Computed density and maximum zone-centre phonon frequency without LO shift across crystals that contain beryllium

For this exercise we computed the density and maximum zone-centre phonon frequency without LO shift of 15 crystals that contain beryllium with PET-OMat-S, using UPET 0.3.1, and collected the results in the following table. The column with the mean atomic mass is derived from the formula and does not come from the calculations.

```
crystal,mean atomic mass (u),density (g/cm³),"max. phonon at Γ, no LO shift (cm⁻¹)"
CaBe3O4 (I-42m),16,3.03,706.63
BeAl2C2 (P-3m1),17,2.90,688.28
Be3GeC2 (P6_3/mmc),21,3.80,806.45
CsBe4P3 (P4/mmm),33,3.16,581.47
BeNi (CsCl type),34,6.37,487.34
MgBe2As2 (P-3m1),38,3.96,450.06
BeCu2 (cubic Laves),45,6.26,431.22
LiBeSb (P4/nmm),46,4.24,473.87
BeSnS2 (P-4m2),48,3.65,499.24
Be4CdSe5 (I-4m2),54,4.63,567.71
Be3Cd3TeS5 (P3m1),54,4.24,621.46
ZnBeTeS (Cm),59,4.59,519.75
Zn3BeTe4 (P3m1),89,5.34,450.29
BeAu (CsCl type),103,13.17,257.64
BeHg2Te3 (Imm2),132,6.98,425.13
```

Of all the crystals here, Be3GeC2 has the highest maximum zone-centre phonon frequency without LO shift (806.45 cm⁻¹), while BeAu has the lowest (257.64 cm⁻¹). There is a general tendency in the table for the maximum zone-centre phonon frequency without LO shift to decrease as the density increases.

Not every pair follows the trend. Compare Be4CdSe5 and MgBe2As2: the density is 4.63 g/cm³ for Be4CdSe5 and 3.96 g/cm³ for MgBe2As2, while the maximum zone-centre phonon frequency without LO shift is 567.71 cm⁻¹ and 450.06 cm⁻¹, so here the maximum zone-centre phonon frequency without LO shift is higher for the crystal whose density is higher. Compare also Be3Cd3TeS5 with BeSnS2. Although Be3Cd3TeS5 has the higher density, 4.24 g/cm³ as opposed to 3.65 g/cm³, the maximum zone-centre phonon frequency without LO shift of Be3Cd3TeS5 is higher: 621.46 cm⁻¹ against 499.24 cm⁻¹ for BeSnS2.